# Density of states near the Fermi level, mean nearest-neighbour distance and band gap calculated for crystals of space group P2

We consider 9 crystals of space group P2. Their density of states near the Fermi level, mean nearest-neighbour distance and band gap were calculated at the PBEsol level with VASP and are listed in the table. The column for the mean atomic mass is derived from the formula rather than from the calculations.

```
crystal	DOS within 0.2 eV of the Fermi level (states/eV per atom)	mean atomic mass (u)	mean nearest-neighbour distance (Å)	band gap (eV)
GeSn3Pb4	0.199	157	2.792	0.00
AlW3Mo4	0.554	120	2.687	0.00
Co3Ir4Ru	1.277	131	2.594	0.00
ZrTaNbSi6	0.223	59	2.591	0.00
NiCu2Ag	0.515	73	2.580	0.00
TiTaNbSi6	0.252	54	2.555	0.00
ZrTaVSi6	0.267	55	2.539	0.00
ZrTiVSi6	0.348	40	2.538	0.00
AlGa2InP2N2	0.084	46	2.100	0.00
```

The mean atomic mass and the mean nearest-neighbour distance broadly rise together: a higher mean atomic mass usually goes with a larger mean nearest-neighbour distance. Co3Ir4Ru runs against this trend. Its mean atomic mass is higher than that of AlW3Mo4 (131 u against 120 u), yet its mean nearest-neighbour distance is smaller (2.594 Å against 2.687 Å). The mean nearest-neighbour distance ranges from 2.100 Å for AlGa2InP2N2 to 2.792 Å for GeSn3Pb4.